Below are 13 crystals of two elements. Their c-axis Drude plasma energy, basal-plane product of resistivity and mean free path and Poisson's ratio come from calculations with r2SCAN in the unnamed plane-wave code.

```
crystal  structure  c-axis Drude plasma energy (eV)  basal-plane product of resistivity and mean free path (×10⁻¹⁶ Ω m²)  Poisson's ratio
Ta3Nb       P4/mmm                             8.78                                                                 4.46           0.3640
TaNb        P4/nmm                             8.35                                                                 4.57           0.3832
AlAg          R-3m                             7.09                                                                 8.05           0.3733
AuRu       WC type                             6.77                                                                 6.24           0.3857
MgB2        P6/mmm                             6.75                                                                 8.63           0.1748
TaMo2       I4/mmm                             6.45                                                                 8.75           0.3018
InPd3       I4/mmm                             6.45                                                                12.73           0.3516
Ta2Re3        R-3m                             6.22                                                                 8.80           0.2836
Nb2W3         R-3m                             5.96                                                                 9.53           0.3267
Ta2Mo3        R-3m                             5.77                                                                 9.19           0.3167
CuO       P4_2/mmc                             4.67                                                                16.23           0.4306
TiAl        P4/mmm                             4.58                                                                 8.53           0.2328
TiH2        I4/mmm                             3.37                                                                16.59           0.4226
```

The Poisson's ratio does not tell us much about the basal-plane product of resistivity and mean free path in this table. There is no clear pattern.